### Minimum direct gap and effective hole mass computed for crystals that contain oxygen

The table lists minimum direct gap and effective hole mass for 7 crystals that contain oxygen, calculated with PBEsol in FLEUR. Prior to these calculations, all structures were relaxed with LDA. The mean atomic mass is not a calculated result. It follows directly from the chemical formula.

| crystal | minimum direct gap (eV) | hole mass (mₑ) | mean atomic mass (u) |
|---|---|---|---|
| YTaO4 (P-4m2) | 2.878 | 1.3 | 56 |
| LuTaO4 (P-4m2) | 2.651 | 1.4 | 70 |
| RbLaO2 (R-3m) | 3.262 | 1.1 | 64 |
| NaLaO2 (R-3m) | 4.443 | 1.2 | 48 |
| LuNbO4 (P-4m2) | 1.910 | 1.3 | 55 |
| YNbO4 (P-4m2) | 2.138 | 1.2 | 41 |
| KLaO2 (R-3m) | 3.665 | 1.6 | 53 |

In this set of crystals, effective hole mass shows no clear dependence on mean atomic mass. For NaLaO2 1.2 mₑ, KLaO2 1.6 mₑ, RbLaO2 1.1 mₑ, which differ only in one element from successive periods of the same group, the effective hole mass follows no single trend.